# A comparison of net spin moment per atom, band gap and mean nearest-neighbour distance for single layers that contain oxygen

Using r2SCAN in VASP 6.6.1, the net spin moment per atom, band gap and mean nearest-neighbour distance were calculated for 6 single layers that contain oxygen, and these values make up the table below.

| crystal | net moment per atom (μB) | band gap (eV) | mean nearest-neighbour distance (Å) |
|---|---|---|---|
| CuMoTeO6 | 0.11 | 0.674 | 1.85 |
| OsReO6 | 0.15 | 0.000 | 1.82 |
| NiO | 0.70 | 0.000 | 1.91 |
| CrClO | 1.00 | 1.515 | 2.10 |
| MnBrO | 1.33 | 0.000 | 2.15 |
| FeClO | 1.67 | 0.715 | 2.12 |

The two ends of the range of net spin moment per atom are FeClO, with the largest net spin moment per atom of 1.67 μB, and CuMoTeO6, with the smallest net spin moment per atom of 0.11 μB. Crystals with a larger net spin moment per atom tend to have a larger mean nearest-neighbour distance as well, although this is a general tendency and not a strict rule. One exception can be seen when comparing OsReO6 with CuMoTeO6. Although OsReO6 has the larger net spin moment per atom (0.15 μB against 0.11 μB), its mean nearest-neighbour distance of 1.82 Å is smaller than that of CuMoTeO6, which is 1.85 Å.